A table of work function and density of states near the Fermi level for films that contain nickel

The values in the table below are the work function and density of states near the Fermi level of 6 films that contain nickel, calculated with HISS using the unnamed code. I should add that the structures used here had already been relaxed with r2SCAN.

```
crystal          crystal structure    film  work function (eV)  DOS within 0.2 eV of the Fermi level (states/eV per atom)
AlGa8Ni6(10-11)                R-3  11.1 Å               4.636                                                       0.31
NbAl5Ni2(100)               I4/mmm   3.9 Å               4.490                                                       0.31
MgGa3Ni4(10-10)               R-3m   5.9 Å               4.073                                                       0.35
NiPdSn4(101)                P4/mmm  11.0 Å               4.446                                                       0.41
CaNiGe(100)                 P4/nmm  12.4 Å               3.315                                                       0.44
Nb2Ni(100)                  I4/mcm  12.3 Å               3.545                                                       0.75
```

The density of states near the Fermi level and the work function broadly run against each other here, so that a higher density of states near the Fermi level usually comes with a smaller work function. NiPdSn4(101) and MgGa3Ni4(10-10) go against the trend. With a density of states near the Fermi level of 0.41 states/eV per atom, NiPdSn4(101) lies above MgGa3Ni4(10-10) at 0.35 states/eV per atom, while its work function is larger, at 4.446 eV against 4.073 eV. Of all the crystals in the table, AlGa8Ni6(10-11) has the largest work function, at 4.636 eV, while CaNiGe(100) has the smallest, at 3.315 eV.